Computed mean nearest-neighbour distance, density and formation energy for a set of crystals of two elements

For 9 crystals of two elements, the mean nearest-neighbour distance, density and formation energy were calculated with SevenNet-l3i5 using SevenNet, and the results are collected in the table below. The mean atomic mass in the table is not a calculated result but follows directly from the chemical formula.

```
crystal  structure  mean nearest-neighbour distance (Å)  density (g/cm³)  mean atomic mass (u)  formation energy (eV/atom)
Hg3W        I4/mmm                                 2.98             15.7                 196.4                        0.99
CoCu     NiAs type                                 2.50              8.9                  61.2                        0.13
Ge3Sn        P-4m2                                 2.54              5.3                  84.1                        0.01
NbRe3         Cmmm                                 2.66             17.3                 162.9                       -0.05
NiAs      P6_3/mmc                                 2.36              6.4                  66.8                       -0.07
In2Ni       I4/mcm                                 2.73              8.5                  96.1                       -0.16
BP            R-3m                                 1.88              3.0                  20.9                       -0.36
TiAl3       I4/mmm                                 2.71              3.4                  32.2                       -0.43
La5Sn3    P6_3/mcm                                 3.31              6.3                 131.3                       -0.71
```

As a rule, though not in every case, the mean atomic mass is higher where the density is higher. CoCu and La5Sn3 go against this tendency. CoCu has the higher density (8.9 g/cm³ against 6.3 g/cm³), yet its mean atomic mass is lower (61.2 u against 131.3 u). Density is the mean atomic mass divided by the volume per atom, so La5Sn3 can be less dense than CoCu despite its heavier atoms. Each atom of La5Sn3 occupies 34.686 Å³, compared with 11.454 Å³ for CoCu. At 17.3 g/cm³, the density of NbRe3 is the highest in the set. At the other end, BP has a density of 3.0 g/cm³.